Comparison of degree of spin polarisation near the Fermi level and maximum atomic spin moment across crystals that contain vanadium

The table below lists the degree of spin polarisation near the Fermi level and maximum atomic spin moment of 15 crystals that contain vanadium, as calculated with vdW-DF-cx in SIESTA 5.4.2. The crystal structures had been relaxed with PBE+D3(BJ) before these calculations were made. The column of mean atomic masses was derived from the formulas, not from the calculations.

| crystal | degree of spin polarisation (%) | max. spin moment of an atom (μB) | mean atomic mass (u) |
|---|---|---|---|
| TiVCl6 (P-31m) | 73.3 | 1.8 | 38.9 |
| VPt2Te2Se4 (P-3m1) | 69.7 | 1.7 | 112.5 |
| HfVTe4 (P2/m) | 61.4 | 1.6 | 123.3 |
| VPtSe4 (C2/m) | 64.1 | 1.4 | 93.7 |
| Zr2VSe3S3 (P3m1) | 64.0 | 1.3 | 62.9 |
| VSbS4 (P3m1) | 43.8 | 1.2 | 50.2 |
| VPtTe2Se2 (Cm) | 40.3 | 1.1 | 109.9 |
| NbVSe4 (P2/m) | 11.8 | 1.0 | 76.6 |
| VWSe4 (P-6m2) | 34.4 | 1.0 | 91.8 |
| VSnSe4 (P2/m) | 47.2 | 0.9 | 80.9 |
| NbVSe4 (P-6m2) | 11.8 | 0.9 | 76.6 |
| VTe2 (CdI2 type) | 5.8 | 0.8 | 102.0 |
| VWSe2S2 (P3m1) | 42.9 | 0.8 | 76.1 |
| VWSeS3 (P3m1) | 23.5 | 0.7 | 68.3 |
| VReTeS3 (P3m1) | 24.6 | 0.6 | 76.8 |

The highest degree of spin polarisation near the Fermi level in the table is found for TiVCl6, at 73.3 %, and the lowest degree of spin polarisation near the Fermi level for VTe2, at 5.8 %. A tendency can be seen in the table: where the maximum atomic spin moment is larger, the degree of spin polarisation near the Fermi level is usually higher too. An exception to this is found in NbVSe4 (P2/m) and VWSe2S2. The maximum atomic spin moment of NbVSe4 (P2/m) is larger (1.0 μB against 0.8 μB), yet its degree of spin polarisation near the Fermi level is lower, at 11.8 % compared with 42.9 %. Averaged over the 3 crystals that contain platinum, the degree of spin polarisation near the Fermi level comes to 58.0 %, against 37.0 % for the crystals that do not.